Minimum direct gap and surface energy, calculated for films with (100) faces

Listed below are minimum direct gap and surface energy of 6 films with (100) faces. All values were calculated with PBE using VASP.

| crystal | crystal structure | film | minimum direct gap (eV) | surface energy (J/m²) |
|---|---|---|---|---|
| CsAuBr3(100) | I4/mmm | 4.0 Å | 0.412 | 0.09 |
| LaCuTeO(100) | P4/nmm | 8.4 Å | 1.192 | 0.54 |
| Ag2S(100) | Cmcm | 6.9 Å | 1.778 | 0.26 |
| NaBiSeS(100) | Pmn2_1 | 8.4 Å | 0.630 | 0.23 |
| ZrO2(100) | P4_2/mnm | 9.8 Å | 3.907 | 1.03 |
| Mg5ZnO6(100) | C2/m | 12.8 Å | 3.288 | 0.87 |

At the ends of the minimum direct gap range stand CsAuBr3(100), with 0.412 eV, and ZrO2(100), with 3.907 eV. Where the surface energy is higher, the minimum direct gap is mostly larger too. An exception is LaCuTeO(100). Its surface energy, 0.54 J/m², is higher than that of Ag2S(100), 0.26 J/m², but its minimum direct gap, 1.192 eV, is smaller than the 1.778 eV of Ag2S(100). Split by whether they contain oxygen, the crystals give mean minimum direct gaps of 2.796 eV for the 3 that do and 0.940 eV for the others.